The table below holds 10 crystals of space group Fm-3m. Its columns give the minimum direct gap and formation energy. The values come from calculations with r2SCAN in VASP. Mean atomic mass needs no calculation of the crystal. The formula fixes it.

\begin{tabular}{lrrr}
\hline
crystal & minimum direct gap (eV) & formation energy (eV/atom) & mean atomic mass (u) \\
\hline
Ba2InSbO6 & 1.582 & -2.46 & 60.72 \\
Ca2AlBiO6 & 1.267 & -2.42 & 41.21 \\
Ca2ScTaO6 & 3.711 & -3.39 & 40.21 \\
CaMoPb2O6 & 2.122 & -2.04 & 64.64 \\
Na3Bi & 0.265 & -0.50 & 69.49 \\
Sr2HfGeO6 & 5.384 & -3.15 & 52.24 \\
K2NiF6 & 2.383 & -2.48 & 27.88 \\
Sr2HfSnO6 & 4.859 & -3.12 & 56.84 \\
K2PtBr6 & 1.337 & -1.28 & 83.63 \\
Sr2HfSiO6 & 4.867 & -3.45 & 47.78 \\
\hline
\end{tabular}

The formation energy and the minimum direct gap tend to move in opposite directions. A higher formation energy mostly comes with a smaller minimum direct gap. An exception appears with CaMoPb2O6 and Ba2InSbO6. Of the two, CaMoPb2O6 has the higher formation energy: −2.04 eV/atom versus −2.46 eV/atom. Its minimum direct gap, however, is larger: 2.122 eV versus 1.582 eV.